Calculated formation energy and band gap of crystals of space group R3m that contain phosphorus

My calculations with PBEsol in Quantum ESPRESSO 7.5 gave the formation energy and band gap of the 10 crystals of space group R3m that contain phosphorus shown in the table. The mean atomic mass in the table is not a result of my calculations. It follows directly from the formula of each crystal.

| crystal | formation energy (eV/atom) | mean atomic mass (u) | band gap (eV) |
|---|---|---|---|
| AlGa3InP5 | -0.38 | 50.58 | 1.093 |
| K4HgAsP | -0.40 | 66.13 | 0.849 |
| AlGa3TlP5 | -0.28 | 59.54 | 0.571 |
| Al3B2As2P3 | -0.19 | 34.53 | 0.321 |
| Al4GaSb3P2 | -0.23 | 60.49 | 0.244 |
| B7Sb4P3 | 0.17 | 46.83 | 0.189 |
| Ga2Sb2As3P | 0.03 | 79.84 | 0.000 |
| In4BSb2P3 | 0.21 | 80.65 | 0.000 |
| Sc2Hf3PC4 | -0.90 | 70.44 | 0.000 |
| In7Sb4P3 | -0.07 | 98.84 | 0.000 |

I split the table into the 5 crystals that contain antimony and the rest. The first group has a mean band gap of 0.087 eV, the second one of 0.567 eV. There is a rough trend in the table. The crystals with a higher mean atomic mass usually have a smaller band gap. For K4HgAsP and B7Sb4P3, the relation is reversed. The mean atomic mass of K4HgAsP is higher (66.13 u against 46.83 u), but its band gap is larger (0.849 eV against 0.189 eV).